Results for point defects in crystals that contain tungsten: change in volume per atom and distance to the site's neighbours

The table below lists the change in volume per atom and distance to the site's neighbours of 14 point defects in crystals that contain tungsten, all of which were calculated with PBE in GPAW.

```
crystal,crystal structure,defect,change in volume (%),mean distance to neighbours (Å)
WO3,P4/nmm,25% Ta,1.7,1.95
CrWB8,C2/m,12.5% C,-1.6,1.75
W2MoSi4Ge2,C2,"Al-doped, cell of 27 atoms",0.5,2.69
ZrGa6W,C2/m,8.33% Ge,0.7,2.86
Ti3Al2W3C4,P-3m1,16.7% Fe,-0.3,2.91
WN,WC type,25% Sb,10.9,2.38
WMo2Si6,C222,12.5% Ta,0.7,2.65
Al12W,Im-3,"Ta-doped, cell of 52 atoms",0.7,2.76
TaWN2,Pmm2,"25% Hf, +1% biaxial strain in the (010) plane",1.1,2.26
VWC2,Pmm2,6.25% B,0.6,2.21
TaNbW2,P2/m,25% Zr,1.1,2.84
W2C,P-31m,"B-doped, cell of 27 atoms",0.5,2.14
GaW3N,Pm-3m,25% S,6.0,2.24
WMo,Cmmm,25% Nb,1.4,2.76
```

We see no clear relation between the change in volume per atom and the distance to the site's neighbours in this table.